Crystals that contain niobium: Fermi velocity and c-axis Drude plasma energy

The following table gives calculated Fermi velocity and c-axis Drude plasma energy for 11 crystals that contain niobium. The calculations used PBEsol and were carried out with Quantum ESPRESSO.

<table>
<tr><th>crystal</th><th>mean Fermi velocity (×10⁵ m/s)</th><th>c-axis Drude plasma energy (eV)</th></tr>
<tr><td>NbAlMo2 (P4/mmm)</td><td>3.6</td><td>6.641</td></tr>
<tr><td>ZrNbC (R3m)</td><td>3.8</td><td>4.853</td></tr>
<tr><td>TaNbMo (I4mm)</td><td>5.3</td><td>6.140</td></tr>
<tr><td>Nb2AlC (R3m)</td><td>4.9</td><td>2.333</td></tr>
<tr><td>NbVMo (I4mm)</td><td>4.6</td><td>5.892</td></tr>
<tr><td>Nb2W (I4/mmm)</td><td>5.5</td><td>7.076</td></tr>
<tr><td>TiNb2 (CdI2 type)</td><td>2.8</td><td>5.896</td></tr>
<tr><td>NbWCN (P3m1)</td><td>3.9</td><td>1.720</td></tr>
<tr><td>NbIr (P4/mmm)</td><td>6.3</td><td>7.874</td></tr>
<tr><td>Nb2CN (P3m1)</td><td>3.7</td><td>6.324</td></tr>
<tr><td>NbAlCo2 (P4/mmm)</td><td>3.9</td><td>5.386</td></tr>
</table>

The values of the c-axis Drude plasma energy and of the Fermi velocity appear unrelated across these crystals. A similar c-axis Drude plasma energy does not imply a similar Fermi velocity: NbVMo (5.892 eV, 4.6 ×10⁵ m/s) and TiNb2 (5.896 eV, 2.8 ×10⁵ m/s) are an example.